The change in volume per atom and distance to the site's neighbours of point defects in crystals that contain nickel from calculation

I ran SevenNet-0 calculations in SevenNet for 11 point defects in crystals that contain nickel, and the table gives their change in volume per atom and distance to the site's neighbours.

| crystal | crystal structure | defect | change in volume (%) | mean distance to neighbours (Å) |
|---|---|---|---|---|
| NiF2 | rutile | Se-doped, −0.8% biaxial strain in the (001) plane, cell of 24 atoms | 1.95 | 2.271 |
| NiSi | Pnma | 6.25% As | 0.93 | 2.473 |
| FeNi | C2 | 5.56% Co | -0.24 | 2.503 |
| Al4NiRu | R-3m | Cu-doped, cell of 24 atoms | -0.15 | 2.568 |
| Co3Ni3Pt2 | P-4m2 | 8.33% Cu, +0.8% biaxial strain in the (001) plane | 0.35 | 2.587 |
| Fe3CoNi2 | P3m1 | 8.33% Pt | 1.50 | 2.635 |
| Ni2Ge | P6_3/mmc | In-doped, cell of 36 atoms | 1.52 | 2.637 |
| Ni3IrSi3Ge | Pm | 16.7% Sb | 4.84 | 2.665 |
| NiPd | R-3m | 25% Cd | 3.44 | 2.776 |
| CoNiRuGe6 | P3m1 | In-doped, cell of 36 atoms | -0.39 | 2.879 |
| Al6NiAg2Pt | Cm | 8.33% Si | 0.24 | 2.958 |

Of the crystals in the table, Ni3IrSi3Ge with 16.7% Sb has the largest change in volume per atom, at 4.84 %, and In-doped CoNiRuGe6 has the smallest change in volume per atom, at -0.39 %. There is no clear trend linking the distance to the site's neighbours to the change in volume per atom in these results.